### Surface energy, mean nearest-neighbour distance, work function and density of states near the Fermi level for a set of films that contain nickel

The table lists the surface energy, mean nearest-neighbour distance, work function and density of states near the Fermi level of 12 films that contain nickel. All values were calculated with PBEsol in the unnamed plane-wave code.

```json
[
  {"crystal": "NiSi(110)", "crystal structure": "Pnma", "film": "5.6 Å", "surface energy (J/m²)": 2.3, "mean nearest-neighbour distance (Å)": 2.190, "work function (eV)": 4.8, "DOS within 0.2 eV of the Fermi level (states/eV per atom)": 0.51},
  {"crystal": "Ni2SiGe(001)", "crystal structure": "P2_1", "film": "4.6 Å", "surface energy (J/m²)": 0.9, "mean nearest-neighbour distance (Å)": 2.329, "work function (eV)": 4.6, "DOS within 0.2 eV of the Fermi level (states/eV per atom)": 0.42},
  {"crystal": "CoNiSi4(11-20)", "crystal structure": "R-3m", "film": "9.4 Å", "surface energy (J/m²)": 1.8, "mean nearest-neighbour distance (Å)": 2.289, "work function (eV)": 5.0, "DOS within 0.2 eV of the Fermi level (states/eV per atom)": 0.39},
  {"crystal": "Ni4Pd(10-11)", "crystal structure": "R-3m", "film": "8.8 Å", "surface energy (J/m²)": 2.3, "mean nearest-neighbour distance (Å)": 2.404, "work function (eV)": 4.9, "DOS within 0.2 eV of the Fermi level (states/eV per atom)": 1.60},
  {"crystal": "NiCu2(010)", "crystal structure": "Immm", "film": "14.1 Å", "surface energy (J/m²)": 2.2, "mean nearest-neighbour distance (Å)": 2.462, "work function (eV)": 4.9, "DOS within 0.2 eV of the Fermi level (states/eV per atom)": 0.75},
  {"crystal": "CoNiPd2(110)", "crystal structure": "Pmm2", "film": "4.3 Å", "surface energy (J/m²)": 1.8, "mean nearest-neighbour distance (Å)": 2.439, "work function (eV)": 5.1, "DOS within 0.2 eV of the Fermi level (states/eV per atom)": 1.25},
  {"crystal": "Al3CoNi2(10-10)", "crystal structure": "P-3m1", "film": "7.0 Å", "surface energy (J/m²)": 2.2, "mean nearest-neighbour distance (Å)": 2.372, "work function (eV)": 4.5, "DOS within 0.2 eV of the Fermi level (states/eV per atom)": 0.59},
  {"crystal": "NiB(001)", "crystal structure": "Cmcm", "film": "5.9 Å", "surface energy (J/m²)": 2.8, "mean nearest-neighbour distance (Å)": 1.919, "work function (eV)": 5.3, "DOS within 0.2 eV of the Fermi level (states/eV per atom)": 0.32},
  {"crystal": "Sc5NiAg4(110)", "crystal structure": "P4/mmm", "film": "6.9 Å", "surface energy (J/m²)": 1.3, "mean nearest-neighbour distance (Å)": 2.766, "work function (eV)": 3.5, "DOS within 0.2 eV of the Fermi level (states/eV per atom)": 1.02},
  {"crystal": "Ni3Si(311)", "crystal structure": "Cu3Au type", "film": "7.3 Å", "surface energy (J/m²)": 2.7, "mean nearest-neighbour distance (Å)": 2.323, "work function (eV)": 4.8, "DOS within 0.2 eV of the Fermi level (states/eV per atom)": 0.94},
  {"crystal": "NiPdSi2(010)", "crystal structure": "Pmn2_1", "film": "10.7 Å", "surface energy (J/m²)": 1.9, "mean nearest-neighbour distance (Å)": 2.329, "work function (eV)": 4.8, "DOS within 0.2 eV of the Fermi level (states/eV per atom)": 0.34},
  {"crystal": "VNi2(100)", "crystal structure": "Immm", "film": "7.5 Å", "surface energy (J/m²)": 3.0, "mean nearest-neighbour distance (Å)": 2.384, "work function (eV)": 4.5, "DOS within 0.2 eV of the Fermi level (states/eV per atom)": 1.11}
]
```

Crystals with a higher density of states near the Fermi level mostly have a larger mean nearest-neighbour distance as well. There are exceptions. The tendency fails for NiSi(110) and NiPdSi2(010). Of the two, NiSi(110) has the higher density of states near the Fermi level, with 0.51 states/eV per atom against 0.34 states/eV per atom. But the mean nearest-neighbour distance of NiSi(110) is smaller: 2.190 Å against 2.329 Å. At the top of the range in mean nearest-neighbour distance stands Sc5NiAg4(110), with 2.766 Å. At the bottom stands NiB(001), with 1.919 Å.